# Band gaps for a set of crystals that contain scandium

Here we list band gaps for 10 crystals that contain scandium. The calculations used r2SCAN+rVV10 and were run in VASP. The crystal structures were relaxed with r2SCAN before these calculations. The column for mean atomic mass is taken from the formula. No calculation was needed for it.

```
crystal	structure	mean atomic mass (u)	band gap (eV)
ScAlN2	Pmmn	24.99	1.3
Sc4AlN5	R-3m	27.68	0.5
Sc4GaN5	R-3m	31.96	0.7
YSc5N6	C2/m	33.14	0.3
YSc4N5	R-3m	33.88	0.3
YScO3	R32	36.37	4.9
Sc4InN5	R-3m	36.47	0.8
Y2Sc2AlInN6	Cm	41.13	1.2
KScHf2O6	Amm2	53.70	3.9
ScTaRu2Si2	Pmn2_1	80.70	0.0
```

- YScO3 has the largest band gap in the table, 4.9 eV. ScTaRu2Si2 has the smallest band gap, 0.0 eV.
- In this table, the band gap says little about the mean atomic mass.
- The band gap increases step by step down the group: Sc4AlN5 0.5 eV, Sc4GaN5 0.7 eV, Sc4InN5 0.8 eV.
- The 7 crystals that contain nitrogen have a mean band gap of 0.7 eV. The others have a mean of 2.9 eV.